## Crystals of space group C2 that contain selenium and their calculated lattice parameter c, formation energy, mean nearest-neighbour distance and band gap

Here are 10 crystals of space group C2 that contain selenium with their lattice parameter c, formation energy, mean nearest-neighbour distance and band gap. Every value comes from a PBEsol calculation in SIESTA.

```
crystal          c (Å)  formation energy (eV/atom)  mean nearest-neighbour distance (Å)  band gap (eV)
ZnAl4CdSe8      7.9769                      -0.791                                2.439            2.2
ZnIn4CdSe8      8.1593                      -0.562                                2.578            0.9
InSbTe2Se       7.4956                      -0.148                                2.787            0.0
ZnGa4CdSe8      7.9725                      -0.606                                2.460            1.4
ZnCd6Hg3Te8Se2  6.3642                      -0.261                                2.709            0.3
SnPbSeS         8.4366                      -0.593                                2.925            0.0
In2CdSe2S2      5.6828                      -0.619                                2.539            1.1
PtSn3Se2S6      7.3929                      -0.446                                2.507            0.8
CoCu2SnSe4      5.5976                      -0.074                                2.384            0.0
Zn3Cd6HgTe8Se2  6.2678                      -0.284                                2.661            0.6
```

As the formation energy goes up, the band gap mostly goes down. Take Zn3Cd6HgTe8Se2 and SnPbSeS: the formation energy is higher for Zn3Cd6HgTe8Se2 (-0.284 eV/atom against -0.593 eV/atom), but the band gap is larger (0.6 eV against 0.0 eV). For the 3 crystals that contain tellurium, the mean formation energy comes to -0.231 eV/atom. The others average -0.527 eV/atom.